The table below lists the calculated electron affinity and band gap of 14 films that contain arsenic. All values were obtained with r2SCAN in GPAW. Before these calculations, the structures had been relaxed with PBE.

| crystal | crystal structure | film | electron affinity (eV) | band gap (eV) |
|---|---|---|---|---|
| In4SbAsP2(010) | Cm | 6.6 Å | 4.43 | 0.76 |
| Al2GaAs3(100) | Imm2 | 10.2 Å | 4.35 | 1.14 |
| In2SbAs(11-20) | P3m1 | 9.1 Å | 3.99 | 1.14 |
| LiGaAsI(11-20) | R3m | 10.4 Å | 3.90 | 1.32 |
| Ga3As2P(010) | Imm2 | 12.0 Å | 3.95 | 1.34 |
| AlInAsP(11-20) | R3m | 12.4 Å | 4.00 | 1.36 |
| GaAs(110) | zinc blende | 8.1 Å | 3.88 | 1.37 |
| Al4GaAs5(100) | Imm2 | 8.1 Å | 4.06 | 1.52 |
| Ga5SbAs4(010) | Cm | 4.1 Å | 3.76 | 1.65 |
| AlGaSbAs(010) | Cm | 4.2 Å | 3.70 | 1.91 |
| GaAlAs2(11-20) | R3m | 4.1 Å | 3.65 | 2.06 |
| Al2Ga2InAs5(010) | Cm | 4.1 Å | 3.57 | 2.07 |
| AlGa2As2P(11-20) | P3m1 | 4.0 Å | 3.62 | 2.15 |
| AlGaAsN(11-20) | P3m1 | 3.6 Å | 3.12 | 2.62 |

In general, the electron affinity is smaller where the band gap is larger, although the trend is not strict. The trend does not hold for Al4GaAs5(100) and LiGaAsI(11-20). Although the band gap of Al4GaAs5(100), 1.52 eV, is larger than that of LiGaAsI(11-20), 1.32 eV, its electron affinity is larger, at 4.06 eV against 3.90 eV.

The band gap ranges from 0.76 eV for In4SbAsP2(010) up to 2.62 eV for AlGaAsN(11-20). The mean band gap is 1.74 eV among the 11 crystals that contain gallium and 1.09 eV among the rest.